Band gap, density and mean nearest-neighbour distance computed for crystals of space group I-4m2 that contain arsenic

For 12 crystals of space group I-4m2 that contain arsenic, band gap, density and mean nearest-neighbour distance were calculated with PBE+D4 using CP2K. The results are given below. Unlike the other quantities, the mean atomic mass requires no calculation of the crystal. It is fixed by the formula.

| crystal | band gap (eV) | mean atomic mass (u) | density (g/cm³) | mean nearest-neighbour distance (Å) |
|---|---|---|---|---|
| In3SbAs2 | 0.000 | 102.68 | 5.5 | 2.6957 |
| In5SbAs4 | 0.000 | 99.55 | 5.5 | 2.6793 |
| In3AsP2 | 0.187 | 80.22 | 5.0 | 2.5796 |
| In5AsP4 | 0.334 | 77.29 | 4.9 | 2.5719 |
| GaIn2As3 | 0.000 | 87.35 | 5.4 | 2.5690 |
| Ga3SbAs2 | 0.000 | 80.13 | 5.4 | 2.5056 |
| Al3Ga2As5 | 1.163 | 59.50 | 4.3 | 2.4519 |
| AlGa2As2P | 1.290 | 57.87 | 4.4 | 2.4122 |
| Al3AsP2 | 1.531 | 36.30 | 2.9 | 2.3833 |
| Ga3AsP2 | 1.233 | 57.67 | 4.5 | 2.3803 |
| GaIn2As2N | 0.000 | 77.20 | 5.8 | 2.3559 |
| AlGa2As2N | 0.000 | 55.05 | 4.9 | 2.2526 |

Of all entries, In3SbAs2 has the largest mean nearest-neighbour distance, 2.6957 Å, and AlGa2As2N the smallest, 2.2526 Å. On the whole, mean nearest-neighbour distance follows mean atomic mass. Entries with a higher mean atomic mass mostly show a larger mean nearest-neighbour distance. The tendency does not hold for GaIn2As2N compared with AlGa2As2P. Although the mean atomic mass of GaIn2As2N is higher (77.20 u against 57.87 u), its mean nearest-neighbour distance, 2.3559 Å, is smaller than the 2.4122 Å of AlGa2As2P. Along Al3AsP2 2.3833 Å, Ga3AsP2 2.3803 Å, In3AsP2 2.5796 Å, where only one element changes within one group, the mean nearest-neighbour distance rises at some steps and falls at others.